### Results: substitution energy, distance to the site's neighbours and change in volume per atom for bromine-doped crystals

This table holds the substitution energy, distance to the site's neighbours and change in volume per atom of 9 bromine-doped crystals, calculated with PBE+D3(BJ) in GPAW 26.7.0.

```json
[
  {"crystal": "HfSiTe", "crystal structure": "P4/nmm", "defect": "Br-doped, cell of 24 atoms", "substitution energy (eV)": -0.454, "mean distance to neighbours (Å)": 2.85, "change in volume (%)": 1.35},
  {"crystal": "Hf4TeSe6S", "crystal structure": "Pm", "defect": "Br-doped, cell of 24 atoms", "substitution energy (eV)": -0.170, "mean distance to neighbours (Å)": 2.79, "change in volume (%)": 0.13},
  {"crystal": "Hf3Te2Se4", "crystal structure": "P-3m1", "defect": "Br-doped, cell of 36 atoms", "substitution energy (eV)": -0.880, "mean distance to neighbours (Å)": 2.76, "change in volume (%)": -0.51},
  {"crystal": "HfS2", "crystal structure": "CdI2 type", "defect": "Br-doped, −3% biaxial strain in the (0001) plane, cell of 27 atoms", "substitution energy (eV)": 0.154, "mean distance to neighbours (Å)": 2.74, "change in volume (%)": 1.22},
  {"crystal": "ZrTiS4", "crystal structure": "P-3m1", "defect": "Br-doped, cell of 24 atoms", "substitution energy (eV)": -0.092, "mean distance to neighbours (Å)": 2.74, "change in volume (%)": 1.05},
  {"crystal": "Ga8Se5S3", "crystal structure": "Cm", "defect": "Br-doped, cell of 32 atoms", "substitution energy (eV)": 1.130, "mean distance to neighbours (Å)": 2.71, "change in volume (%)": 1.52},
  {"crystal": "TiIN", "crystal structure": "Pmmn", "defect": "Br-doped, cell of 24 atoms", "substitution energy (eV)": -0.498, "mean distance to neighbours (Å)": 2.63, "change in volume (%)": -1.05},
  {"crystal": "MoTeS", "crystal structure": "P-3m1", "defect": "Br-doped, cell of 24 atoms", "substitution energy (eV)": 0.979, "mean distance to neighbours (Å)": 2.61, "change in volume (%)": 0.96},
  {"crystal": "PtO2", "crystal structure": "CdI2 type", "defect": "Br-doped, cell of 27 atoms", "substitution energy (eV)": 2.024, "mean distance to neighbours (Å)": 2.48, "change in volume (%)": 12.17}
]
```

The change in volume per atom ranges from -1.05 % for Br-doped TiIN to 12.17 % for Br-doped PtO2. As a rule in this table, a larger change in volume per atom goes together with a higher substitution energy. I note Br-doped HfSiTe against Br-doped MoTeS as an exception: the change in volume per atom is 1.35 % vs. 0.96 %, so the change in volume per atom of Br-doped HfSiTe is larger, while its substitution energy, -0.454 eV, is lower than the 0.979 eV I get for Br-doped MoTeS.

All defects here are neutral. Energies refer to atoms exchanged with the pure elements.